The following table gives calculated values of the formation energy, transverse speed of sound and elastic constant C13 for 11 crystals that contain germanium. All calculations were carried out with MACE-MPA-0 in MACE.

| crystal | structure | formation energy (eV/atom) | transverse speed of sound (km/s) | C13 (GPa) |
|---|---|---|---|---|
| Mn3Fe3GeSn | P-6m2 | 0.04 | 2.417 | 34.56 |
| Ge4Te3Se | R3m | -0.14 | 1.605 | 22.39 |
| SrGe4 | I4/mmm | -0.21 | 1.296 | 30.50 |
| Ga2GeSe | I-42d | -0.25 | 1.885 | 38.85 |
| HfTaGe2 | P4/mmm | -0.28 | 2.111 | 46.44 |
| VPt4Ge | P-6m2 | -0.33 | 1.384 | 147.94 |
| HfWGeC | R3m | -0.39 | 2.218 | 102.59 |
| Ru2SiGe | P4/mmm | -0.44 | 3.206 | 193.64 |
| Al2Pd9Ge | P4/mmm | -0.53 | 2.394 | 127.33 |
| Pd3Pt3Si2Ge | P-6 | -0.64 | 1.892 | 156.03 |
| Zn4SiGeO8 | I-4 | -1.94 | 2.937 | 106.07 |

As a tendency, the elastic constant C13 decreased across the table as the formation energy increased. An exception was found in Ru2SiGe and Zn4SiGeO8. Although the formation energy was higher for Ru2SiGe (-0.44 eV/atom) than for Zn4SiGeO8 (-1.94 eV/atom), the elastic constant C13 of Ru2SiGe was higher: 193.64 GPa against 106.07 GPa. Among the crystals of the table, Ru2SiGe had the highest elastic constant C13, at 193.64 GPa, and Ge4Te3Se the lowest, at 22.39 GPa. Crystals that contain silicon, of which there were 3, had a mean elastic constant C13 of 151.91 GPa, compared with 68.83 GPa for all others.